# Films with (100) faces that contain tellurium: surface energy and mean nearest-neighbour distance

Each of the 13 films with (100) faces that contain tellurium in the table has its surface energy and mean nearest-neighbour distance listed, as calculated with PET-OMat-S in UPET 0.3.1.

| crystal | crystal structure | film | surface energy (J/m²) | mean nearest-neighbour distance (Å) |
|---|---|---|---|---|
| GeSn4Te5(100) | I4 | 4.9 Å | 0.22 | 2.86 |
| Cd4HgTe5(100) | Imm2 | 6.9 Å | 0.19 | 2.82 |
| Sc2GeTe4(100) | I-4m2 | 14.6 Å | 0.20 | 2.83 |
| ZrWTe8(100) | P422 | 19.8 Å | 0.06 | 2.87 |
| Pb4TeSe2S(100) | I4/mmm | 6.2 Å | 0.08 | 2.85 |
| MgZn2Hg2Te5(100) | I-4m2 | 6.7 Å | 0.20 | 2.72 |
| Zn5TeSeS3(100) | Imm2 | 5.9 Å | 0.34 | 2.37 |
| Sc5GeTe4(100) | I4/m | 4.6 Å | 0.65 | 2.81 |
| SnPb2Te2Se(100) | Imm2 | 8.9 Å | 0.19 | 2.94 |
| MgZnHg3Te5(100) | Imm2 | 4.5 Å | 0.13 | 2.73 |
| ZnCdHgTe3(100) | Imm2 | 9.0 Å | 0.16 | 2.73 |
| LaSbTe(100) | P4/nmm | 6.5 Å | 0.82 | 3.15 |
| CsVAs2Te7(100) | C2 | 10.6 Å | 0.18 | 2.72 |

We see no clear relation between the mean nearest-neighbour distance and the surface energy here. Of all entries, LaSbTe(100) has the highest surface energy (0.82 J/m²) and ZrWTe8(100) the lowest surface energy (0.06 J/m²).